### Summary: Young's modulus and maximum zone-centre phonon frequency without LO shift of crystals of space group Cm

For 17 crystals of space group Cm I computed the Young's modulus and maximum zone-centre phonon frequency without LO shift with PBE+D3(BJ) in the unnamed plane-wave code. The table gives the results.

```
crystal      Young's modulus (GPa)  max. phonon at Γ, no LO shift (cm⁻¹)
Bi2I5Br                         15                                 142.8
In2SbBr                         21                                 173.3
Ga2SbBr                         26                                 232.7
GaIn3Se4                        39                                 252.9
GaInTeSe                        32                                 267.9
Ga2In2TeSe3                     40                                 275.7
WMoTe4                          86                                 277.7
In3TeSeS                        34                                 281.2
Sn4Se5S3                        52                                 294.5
TaSn2SeS5                       51                                 356.5
TaWS4                          106                                 402.9
P4SeS5                          54                                 442.7
WMo3S8                         111                                 467.5
SiGe5AsP5                       83                                 473.4
SiGeP2                          78                                 489.7
MgSn3O4                         45                                 561.5
WMoO4                          149                                 711.4
```

Crystals with a higher Young's modulus mostly have a higher maximum zone-centre phonon frequency without LO shift as well. WMoTe4 and MgSn3O4 go against this. WMoTe4 has the higher Young's modulus of the two (86 GPa against 45 GPa), but its maximum zone-centre phonon frequency without LO shift of 277.7 cm⁻¹ is lower than the 561.5 cm⁻¹ of MgSn3O4. TaWS4 likewise does not follow the tendency when compared with SiGeP2. Its Young's modulus is higher (106 GPa versus 78 GPa), but its maximum zone-centre phonon frequency without LO shift is lower (402.9 cm⁻¹ versus 489.7 cm⁻¹).